Computed band gaps of crystals of space group P6_3mc

The following table covers 7 crystals of space group P6_3mc. It shows their calculated band gaps, obtained with r2SCAN in VASP 6.6.1. Before these calculations, each structure had been relaxed with PBE+D3(BJ). Keep in mind that the mean atomic mass is fixed by the formula. It is not an outcome of the calculations.

```
crystal,mean atomic mass (u),band gap (eV)
SnSeS,77,0.00
TiSeS,53,0.00
ZrSeS,67,0.00
HfSeS,97,0.16
MoSeS,69,0.79
WSeS,98,0.92
BiTeI,154,1.42
```

On the whole, a larger band gap goes with a higher mean atomic mass in this table. A few crystals may not follow this. Not every pair fits. Compare MoSeS (band gap 0.79 eV, mean atomic mass 69 u) with SnSeS (band gap 0.00 eV, mean atomic mass 77 u). The band gap is larger for MoSeS, and yet the mean atomic mass is lower.